Crystals of space group I4mm: Debye temperature and volume per atom

We start with a table of 6 crystals of space group I4mm. Its columns show the Debye temperature and volume per atom, each calculated with UPET at the PET-OMat-S level.

| crystal | elastic Debye temperature (K) | volume per atom (Å³) |
|---|---|---|
| AlCoRu | 478.05 | 12.8 |
| CaLa3In4 | 200.83 | 30.4 |
| Ti2MoCN2 | 729.65 | 10.0 |
| Li4Zr3Ti | 263.71 | 21.1 |
| Al4CoNiPt2 | 318.78 | 13.4 |
| SmInRh2Bi | 150.96 | 23.0 |

Of the crystals in the table, Ti2MoCN2 has the highest Debye temperature, at 729.65 K, and SmInRh2Bi has the lowest, at 150.96 K. In most cases, a crystal whose volume per atom is larger has a lower Debye temperature. Compared with SmInRh2Bi, CaLa3In4 has the larger volume per atom (30.4 Å³ against 23.0 Å³), yet its Debye temperature of 200.83 K is higher than the 150.96 K of SmInRh2Bi.